Calculated band gap, ionisation energy and electron affinity for films with (010) faces

Here are 9 films with (010) faces. For each one we give the band gap, ionisation energy and electron affinity, calculated with PBEsol in SIESTA. The geometry of each crystal was relaxed earlier, using PBE.

```
crystal,crystal structure,film,band gap (eV),ionisation energy (eV),electron affinity (eV)
SiGe(010),Imm2,"11.9 Å, H-capped",1.045,4.42,3.4
Si2N2O(010),Cmc2_1,8.3 Å,2.897,6.57,3.7
YSc2AlN4(010),C2/m,6.4 Å,1.081,2.95,1.9
YTaO4(010),P2/c,5.5 Å,4.563,7.49,2.9
MgSiP2(010),Pna2_1,8.1 Å,1.559,5.45,3.9
Al2GaIn2P5(010),Cm,4.0 Å,2.013,5.64,3.6
Ge2SiN4(010),P2_1/m,4.6 Å,0.461,5.97,5.5
SiGeO4(010),P2_1/c,6.6 Å,2.732,8.40,5.7
YScInN3(010),Imm2,7.1 Å,1.138,3.79,2.7
```

Compare the band gap with the ionisation energy. On the whole, a larger band gap comes with a higher ionisation energy. The tendency does not always hold. For YScInN3(010) the band gap is 1.138 eV, for Ge2SiN4(010) it is 0.461 eV. The ionisation energy of YScInN3(010) is 3.79 eV, which is lower than the 5.97 eV of Ge2SiN4(010). Among the crystals that contain oxygen, 3 in all, the mean band gap is 3.397 eV. Among the others it is 1.216 eV. Of all crystals here, YTaO4(010) has the largest band gap: 4.563 eV. Ge2SiN4(010) has the smallest band gap: 0.461 eV.